We used GPAW with HSE06@PBE to calculate the minimum direct gaps of 7 crystals of space group C2, and the table summarizes what came out. The crystal structures had been relaxed beforehand with r2SCAN. The column of mean atomic masses is derived from the formulas, not from the calculations.

```
crystal      mean atomic mass (u)  minimum direct gap (eV)
AlInCdTe2S2                  81.9                      1.9
In5As2P3                     81.7                      0.8
Ga5As2P3                     59.1                      2.1
Al5As2P3                     37.8                      2.6
MgGe2SnO7                    36.4                      4.5
YInSi2O7                     33.8                      5.5
B5As2P3                      29.7                      2.9
```

There is a general tendency for the mean atomic mass to be lower where the minimum direct gap is larger. A counterexample is AlInCdTe2S2, whose minimum direct gap (1.9 eV) is larger than that of In5As2P3 (0.8 eV) but whose mean atomic mass (81.9 u) is higher than the value for In5As2P3 (81.7 u). YInSi2O7 stands out with the largest minimum direct gap, 5.5 eV, whereas the smallest value, 0.8 eV, is found for In5As2P3.

Whether every one of these crystals can actually be made is not something these calculations show, and some are known only on paper.